I calculated the formation energy and density of 14 crystals that contain hafnium with SevenNet-0+D3(BJ), using SevenNet 0.13.0, and collected the results in the following table.

```
crystal    structure  formation energy (eV/atom)  density (g/cm³)
HfTiS4          P2/m                       -1.53            4.990
ZrHfS4          Pmmn                       -1.55            5.488
Hf2SnS6         C2/m                       -1.31            5.674
HfSnSe2S2       P2/m                       -0.98            6.238
Sr2HfTiO6       I4/m                       -3.39            6.441
HfNbO4          C2/m                       -2.94            6.603
HfSiGe2O8       Immm                       -2.38            6.685
Zr2HfTiO8      I-42m                       -3.39            6.724
Ba2ZrHfO6      Fm-3m                       -3.44            7.149
BaHf2O5         C2/m                       -3.48            7.976
ZrHf2SnO8      I-42m                       -3.08            8.432
HfSnO4        P2_1/m                       -2.64            8.539
Hf2SnPbO6       Amm2                       -2.65            9.073
ZrHf2O6        P-3m1                       -3.53            9.233
```

HfSnSe2S2 had the highest formation energy of all the crystals, -0.98 eV/atom, whereas the formation energy of ZrHf2O6 was the lowest, -3.53 eV/atom. Crystals with a higher formation energy tended to have a lower density. HfSnO4 and Sr2HfTiO6 went against this. With -2.64 eV/atom, HfSnO4 had a higher formation energy than Sr2HfTiO6, which had -3.39 eV/atom. Even so, the density of HfSnO4, 8.539 g/cm³, was higher than that of Sr2HfTiO6, 6.441 g/cm³. Another exception was Hf2SnPbO6 compared with Ba2ZrHfO6. With -2.65 eV/atom, Hf2SnPbO6 had the higher formation energy (against -3.44 eV/atom for Ba2ZrHfO6), yet we obtained a higher density for Hf2SnPbO6, 9.073 g/cm³ against 7.149 g/cm³. The 4 crystals that contain sulfur had a mean formation energy of -1.34 eV/atom, while the mean for the remaining crystals was -3.09 eV/atom.